The table lists the shear modulus, transverse speed of sound, mean nearest-neighbour distance and longitudinal speed of sound of 7 crystals of space group P4/nmm, calculated with r2SCAN in the unnamed plane-wave code.

| crystal | shear modulus (GPa) | transverse speed of sound (km/s) | mean nearest-neighbour distance (Å) | longitudinal speed of sound (km/s) |
|---|---|---|---|---|
| LaRuC | 31 | 2.1 | 2.42 | 3.86 |
| NaMgSb | 18 | 2.3 | 2.98 | 3.95 |
| TaSeN | 66 | 2.5 | 2.37 | 5.05 |
| CaClF | 29 | 3.1 | 2.55 | 5.56 |
| TiMnCo4Sn2 | 92 | 3.2 | 2.59 | 5.78 |
| LiAlSi | 25 | 3.6 | 2.59 | 6.53 |
| Cr4AlGa | 114 | 4.1 | 2.44 | 7.21 |

The transverse speed of sound and the longitudinal speed of sound put the crystals in identical order. The highest transverse speed of sound in the table belongs to Cr4AlGa, at 4.1 km/s, and the lowest to LaRuC, at 2.1 km/s.